This table holds calculated surface energy and mean nearest-neighbour distance of 9 films with (110) faces that contain oxygen. Method: MACE-MPA-0, program: MACE 0.3.16.

```
crystal         crystal structure   film  surface energy (J/m²)  mean nearest-neighbour distance (Å)
CdO(110)              zinc blende  3.6 Å                   0.58                               2.1262
Mg2ZnCdO4(110)               P4mm  6.6 Å                   0.59                               2.0902
TiTaO4(110)                I4_1md  9.5 Å                   0.73                               1.9281
MgZn2CdO4(110)               Amm2  7.7 Å                   1.01                               1.9526
HfSnO4(110)                I4_1md  4.8 Å                   1.07                               1.9996
NbCrO4(110)                I4_1md  9.4 Å                   1.08                               1.9280
TiO2(110)                I4_1/amd  4.0 Å                   1.31                               1.8388
IrO2(110)                    Pa-3  3.4 Å                   1.48                               1.9160
SiO2(110)                   I-42d  7.1 Å                   1.90                               1.5920
```

The surface energy is highest for SiO2(110), at 1.90 J/m², and lowest for CdO(110), at 0.58 J/m². Crystals with a higher surface energy mostly have a smaller mean nearest-neighbour distance. An exception: HfSnO4(110) has a higher surface energy than TiTaO4(110) (1.07 J/m² against 0.73 J/m²), while its mean nearest-neighbour distance is larger (1.9996 Å against 1.9281 Å). The 3 crystals that contain cadmium have a mean surface energy of 0.73 J/m², the others one of 1.26 J/m².